Surface energy, mean nearest-neighbour distance and density of states near the Fermi level of films with (010) faces that contain germanium

For 10 films with (010) faces that contain germanium I calculated the surface energy, mean nearest-neighbour distance and density of states near the Fermi level with PBEsol, using VASP. The results are in the table.

```
crystal,crystal structure,film,surface energy (J/m²),mean nearest-neighbour distance (Å),DOS within 0.2 eV of the Fermi level (states/eV per atom)
Si4GeC(010),Imm2,3.7 Å,1.1,2.20,0.38
Pt2SiGe(010),P2_1/m,7.3 Å,1.5,2.40,0.38
PtGe(010),Pnma,7.4 Å,1.4,2.46,0.41
CoCuSiGe(010),Pmc2_1,17.2 Å,1.7,2.31,0.47
NiGe(010),Pnma,5.2 Å,1.7,2.31,0.49
NiPdSiGe(010),Pmc2_1,5.9 Å,1.8,2.34,0.50
TiGe2(010),Fddd,10.8 Å,1.6,2.60,0.54
TaWSi2Ge2(010),Amm2,7.0 Å,2.2,2.58,0.68
CoNiSiGe(010),P2_1/m,6.5 Å,2.1,2.24,0.73
TiSiGe(010),Fdd2,4.3 Å,1.8,2.48,0.76
```

There was a general tendency for a higher surface energy to go with a higher density of states near the Fermi level. This did not hold for TaWSi2Ge2(010) compared with TiSiGe(010). With a higher surface energy of 2.2 J/m² against 1.8 J/m², TaWSi2Ge2(010) still had a lower density of states near the Fermi level, 0.68 states/eV per atom against 0.76 states/eV per atom.